The densities of states near the Fermi level shown below were not measured but calculated, with LDA in VASP, for 10 crystals of space group P6_3/mmc. Before these calculations, the crystal structures had already been relaxed with a different method, r2SCAN. We should keep in mind that the mean atomic mass is fixed by the formula and is therefore not a calculated result.

```
crystal,DOS within 0.2 eV of the Fermi level (states/eV per atom),mean atomic mass (u)
InSiPb,0.46,116.7
Zr2InN,0.42,77.8
Nb2PC,0.32,57.2
MoP,0.45,63.5
InNi2,0.69,77.4
MoC,0.35,54.0
InNi3,1.26,72.7
Nb2AsC,0.36,68.2
Zr2CS,0.22,56.6
Pd2Si,0.46,80.3
```

Reading down the column, we find that the density of states near the Fermi level is highest for InNi3, at 1.26 states/eV per atom, and lowest for Zr2CS, at 0.22 states/eV per atom. As a rule of thumb for this table, a higher density of states near the Fermi level mostly comes with a higher mean atomic mass, even if not every pair of crystals follows it. We should not expect the rule to hold for every pair. For InNi3 and InSiPb, the density of states near the Fermi level values are 1.26 states/eV per atom and 0.46 states/eV per atom, so InNi3 has the higher one, but the mean atomic mass values are 72.7 u and 116.7 u, and the mean atomic mass of InNi3 is lower. It can also help to split the table into groups. The 4 crystals that contain indium have a mean density of states near the Fermi level of 0.71 states/eV per atom, while the rest have a mean of 0.36 states/eV per atom.